# Table of density, Debye temperature and estimated Vickers hardness: crystals of space group Pmn2_1

This table holds calculated density, Debye temperature and estimated Vickers hardness for 10 crystals of space group Pmn2_1. The method is PET-OMAD-S, and the program is UPET 0.3.1. The mean atomic mass is derived from the formula alone.

```
crystal,density (g/cm³),mean atomic mass (u),elastic Debye temperature (K),estimated Vickers hardness (GPa)
Al2AsP,3.1,40.0,423.5,5.9
B2PN,3.2,16.7,1203.7,27.6
GaAlN2,4.7,31.2,708.1,16.1
Ga2AsP,4.8,61.3,347.4,6.1
AlGa2SbAs2,4.9,73.0,303.4,5.3
SiGe7,5.0,67.1,346.0,6.6
In2AsP,5.2,83.9,253.8,4.1
Ge7Sn,5.4,78.4,286.4,5.1
InAlN2,5.5,42.5,549.2,12.5
In2SbAs,5.7,106.6,204.2,3.2
```

As Debye temperature rises, mean atomic mass mostly falls. InAlN2 and Al2AsP break the pattern. The Debye temperature of InAlN2 is higher (549.2 K against 423.5 K), but its mean atomic mass is higher (42.5 u against 40.0 u). The 3 entries that contain nitrogen average 820.3 K in Debye temperature, against 309.2 K for all other entries. Replacing one element by its heavier group neighbours lowers the Debye temperature each time: Al2AsP 423.5 K, Ga2AsP 347.4 K, In2AsP 253.8 K. The highest Debye temperature belongs to B2PN (1203.7 K), the lowest to In2SbAs (204.2 K).